For 11 crystals that contain manganese, band gaps were calculated with r2SCAN in the unnamed code. The table sums up what came out. The average atomic mass needs no calculation of this kind, since the formula fixes it.

| crystal | mean atomic mass (u) | band gap (eV) |
|---|---|---|
| MnTlBr3 (cubic perovskite) | 99.81 | 1.62 |
| MnO (rock salt) | 35.47 | 0.00 |
| MnS (R-3m) | 43.50 | 1.70 |
| MnS (F-43m) | 43.50 | 0.75 |
| SrMnO3 (cubic perovskite) | 38.11 | 0.96 |
| MnSi (P2_13) | 41.51 | 0.00 |
| Mn3Sn (Fm-3m) | 70.88 | 0.00 |
| MnSn3 (Fm-3m) | 102.77 | 0.00 |
| RbMnF3 (cubic perovskite) | 39.48 | 2.39 |
| MnBr2 (R-3m) | 71.58 | 2.59 |
| GdMn (CsCl type) | 106.09 | 0.00 |

The mean atomic mass hardly differs between Mn3Sn (70.88 u) and MnBr2 (71.58 u), while the band gap clearly does (0.00 eV and 2.59 eV). We could not find any clear link between mean atomic mass and band gap in these results.